The table below holds calculated values of density, formation energy, volume per atom and density of states near the Fermi level for 12 crystals of space group P4/mmm. All of them come from PW91 runs in GPAW.

```
crystal,density (g/cm³),formation energy (eV/atom),volume per atom (Å³),DOS within 0.2 eV of the Fermi level (states/eV per atom)
IrRu,17.2,-0.03,14.129,0.952
HfWC2,14.1,-0.42,11.388,0.363
HfTaC2,13.4,-0.85,11.852,0.274
TaNbC2,11.0,-0.66,11.216,0.340
IrRuSi2,11.0,-0.38,13.204,0.670
ZrTaB2,9.2,-0.55,13.233,0.326
ZrTaGe2,9.0,-0.33,19.198,0.537
ScAgSe2,6.0,-0.96,21.471,0.344
TiVC2,5.3,-0.68,9.584,0.442
TiAl6W,5.3,-0.28,15.460,0.350
YScAs2,5.2,-1.46,22.738,0.115
YScP2,3.9,-1.59,20.843,0.107
```

Of all entries, IrRu reaches the highest formation energy (-0.03 eV/atom), while YScP2 stays at the lowest (-1.59 eV/atom). Crystals with a higher density of states near the Fermi level mostly have a higher formation energy as well. Compare IrRuSi2 with TiAl6W: IrRuSi2 has the higher density of states near the Fermi level (0.670 states/eV per atom versus 0.350 states/eV per atom) but the lower formation energy (-0.38 eV/atom versus -0.28 eV/atom). ScAgSe2 and TiAl6W have nearly the same density of states near the Fermi level (0.344 states/eV per atom and 0.350 states/eV per atom) but clearly different formation energies (-0.96 eV/atom and -0.28 eV/atom).